## Crystals of space group I4/mmm and their formation energy, density, Fermi velocity and lattice parameter a

The table holds calculated formation energy, density, Fermi velocity and lattice parameter a. It covers 10 crystals of space group I4/mmm. The calculations used r2SCAN+rVV10 in the unnamed code.

| crystal | formation energy (eV/atom) | density (g/cm³) | mean Fermi velocity (×10⁵ m/s) | a (Å) |
|---|---|---|---|---|
| Hf2Cd | -0.098 | 12.220 | 3.5 | 3.07 |
| InCuPd2 | -0.455 | 10.812 | 10.8 | 4.08 |
| NbSi2 | -0.445 | 5.659 | 7.3 | 3.27 |
| InAg3 | -0.057 | 10.127 | 13.5 | 4.18 |
| CuAg3 | 0.090 | 10.303 | 13.1 | 3.96 |
| InNi3 | -0.032 | 9.698 | 1.9 | 3.78 |
| CuPt3 | -0.092 | 18.857 | 2.7 | 3.86 |
| InCuAu2 | -0.108 | 14.227 | 14.1 | 4.20 |
| CuPd3 | -0.059 | 11.392 | 2.5 | 3.80 |
| InNi2Cu | -0.074 | 9.630 | 6.9 | 3.85 |

The Fermi velocity ranges from 1.9 ×10⁵ m/s for InNi3 to 14.1 ×10⁵ m/s for InCuAu2. In most cases a larger lattice parameter a goes with a higher Fermi velocity. This is a tendency, not a law. Not every pair fits. For CuPt3 the lattice parameter a is 3.86 Å and the Fermi velocity is 2.7 ×10⁵ m/s. For NbSi2 they are 3.27 Å and 7.3 ×10⁵ m/s. The Fermi velocity of CuPt3 is lower, although its lattice parameter a is larger.